We calculated the band gap and energy above the bulk of 9 single layers with optB88-vdW, using SIESTA, and collected the results in this table.

```
crystal,band gap (eV),energy above the bulk (J/m²)
FeCoO4,0.000,0.55
MoO3,1.490,0.47
WS2,1.831,0.43
ZrHfS4,1.107,0.42
NiICl,0.154,0.40
CdSiTe2Se,0.000,0.37
FeClO,0.000,0.31
FeCl3,0.340,0.31
ZrSnN2Cl2,1.157,0.31
```

In this table, the energy above the bulk and the band gap don't seem to be related in any clear way. For the 4 crystals that contain chlorine, the mean energy above the bulk comes to 0.33 J/m². The remaining crystals average 0.45 J/m².